The table below lists the distance to the site's neighbours, change in volume per atom and density of states near the Fermi level of 9 point defects in crystals that contain tellurium, calculated with PBE in VASP.

```
crystal       crystal structure                      defect  mean distance to neighbours (Å)  change in volume (%)  DOS within 0.4 eV of the Fermi level (states/eV per atom)
CrFeTe2                    P3m1                    16.7% In                           3.5105                   6.4                                                      0.719
TlCu2Te2                 I4/mmm  Ni-doped, cell of 25 atoms                           2.6901                  -0.7                                                      0.409
Ga2In3Te3Se2               C2/m                      25% Br                           3.1921                   3.2                                                      0.439
CuBiTeO                  P4/nmm  Pb-doped, cell of 32 atoms                           3.2224                   7.8                                                      0.175
AgInTe2                     R3m  Mg-doped, cell of 28 atoms                           2.8248                   1.1                                                      0.212
PtTeSe                     P3m1   S-doped, cell of 27 atoms                           2.4939                  -0.5                                                      0.322
Ti4TeS3                   P-6m2                     6.25% W                           2.4703                  -0.4                                                      0.725
BiSbTe3                    Immm                    16.7% As                           3.1212                  -1.2                                                      0.560
PdPtTe2                      Pm                      25% Al                           2.7356                   1.1                                                      0.279
```

There is a general trend for the distance to the site's neighbours and the change in volume per atom to rise together, although it does not hold for every crystal. BiSbTe3 with 16.7% As goes against the trend when set beside Ti4TeS3 with 6.25% W. Its distance to the site's neighbours is larger, 3.1212 Å against 2.4703 Å, while its change in volume per atom is smaller, -1.2 % against -0.4 %. Compare Ga2In3Te3Se2 with 25% Br (distance to the site's neighbours 3.1921 Å, change in volume per atom 3.2 %) with Pb-doped CuBiTeO (distance to the site's neighbours 3.2224 Å, change in volume per atom 7.8 %). The distance to the site's neighbours nearly agrees, while the change in volume per atom does not.